The 10 crystals of two elements below are listed with their Fermi velocity and density of states near the Fermi level, computed by LDA in GPAW. The atomic positions and cell shapes come from an earlier relaxation with r2SCAN+D3(BJ).

| crystal | structure | mean Fermi velocity (×10⁵ m/s) | DOS within 0.2 eV of the Fermi level (states/eV per atom) |
|---|---|---|---|
| TiSe2 | CdI2 type | 3.626 | 0.340 |
| HfTe2 | CdI2 type | 4.239 | 0.280 |
| YBr | P-3m1 | 2.030 | 1.380 |
| AsS | NiAs type | 8.889 | 0.457 |
| HgF | zinc blende | 6.148 | 0.395 |
| HgF | rock salt | 5.871 | 0.430 |
| TaSe2 | R-3m | 4.783 | 0.566 |
| BiS2 | CdI2 type | 4.854 | 0.778 |
| GeSe2 | R-3m | 3.456 | 0.442 |
| AsS | wurtzite | 3.633 | 0.763 |

Within this set, the density of states near the Fermi level gives no useful indication of the Fermi velocity. YBr has the highest density of states near the Fermi level in the table, 1.380 states/eV per atom. The lowest is that of HfTe2, 0.280 states/eV per atom.